Using SIESTA and vdW-DF-C09, I worked out the work function and density of states near the Fermi level of 12 films with (110) faces. The results are gathered in the table. The geometries were relaxed beforehand, using PBE.

```
crystal          crystal structure                     film  work function (eV)  DOS within 0.2 eV of the Fermi level (states/eV per atom)
B7Sb2P5(110)                     –  11 Å, Sb at the surface               4.065                                                       0.15
ScBeBC2(110)                     –   9 Å, Be at the surface               5.623                                                       0.43
LiScBC2(110)                     –   9 Å, Li at the surface               4.769                                                       0.37
ScGaBC2(110)                     –   9 Å, Ga at the surface               4.981                                                       0.35
ScVSi4(110)                   F222                    4.2 Å               3.880                                                       0.58
Hf3TiC2N2(110)                P4mm                    9.1 Å               3.045                                                       0.20
MnNi2Si(110)                     –   8 Å, Mn at the surface               4.574                                                       0.60
MnFeNi4Si2(110)                  –   8 Å, Fe at the surface               4.691                                                       0.85
LuAuSn(110)           half-Heusler                    9.4 Å               3.711                                                       0.44
GaInSe2(110)                P4/mmm                    8.6 Å               4.754                                                       0.41
WSi2(110)                   I4/mmm                   11.4 Å               4.331                                                       0.47
Sc2BC2(110)                      –   9 Å, Sc at the surface               3.304                                                       0.31
```

The densities of states near the Fermi level range from 0.15 states/eV per atom for B7Sb2P5(110) up to 0.85 states/eV per atom for MnFeNi4Si2(110). I looked for a link between the work function and the density of states near the Fermi level in these crystals and did not find a clear one. The 4 crystals that contain silicon have a mean density of states near the Fermi level of 0.62 states/eV per atom, the others one of 0.33 states/eV per atom.